A table of band gap, lattice parameter a and density for crystals of space group P4/nbm that contain oxygen

This table collects calculated band gap, lattice parameter a and density for 8 crystals of space group P4/nbm that contain oxygen, obtained with r2SCAN in VASP. The mean atomic mass in the table is not a calculated result but follows directly from the formula.

| crystal | band gap (eV) | a (Å) | density (g/cm³) | mean atomic mass (u) |
|---|---|---|---|---|
| ZrSiO4 | 3.830 | 5.0964 | 5.20 | 30.6 |
| ZrTiO4 | 3.371 | 5.0936 | 5.32 | 33.8 |
| ZrGeO4 | 4.098 | 5.1384 | 6.09 | 38.0 |
| LaAl2BiO6 | 3.430 | 5.3297 | 7.66 | 49.8 |
| HfTiO4 | 3.400 | 5.0452 | 7.78 | 48.4 |
| ZrHfO4 | 4.362 | 5.0955 | 8.42 | 55.6 |
| HfGeO4 | 4.613 | 5.0877 | 8.62 | 52.5 |
| HfSnO4 | 3.684 | 5.1411 | 9.03 | 60.2 |

The density ranges from 5.20 g/cm³ for ZrSiO4 to 9.03 g/cm³ for HfSnO4. The density and the mean atomic mass tend to rise together: a higher density usually goes with a higher mean atomic mass.

HfTiO4 goes against this tendency: its density is higher than that of LaAl2BiO6 (7.78 g/cm³ against 7.66 g/cm³), yet its mean atomic mass is lower (48.4 u against 49.8 u). The 4 crystals that contain hafnium have a mean density of 8.46 g/cm³, while the others have one of 6.07 g/cm³.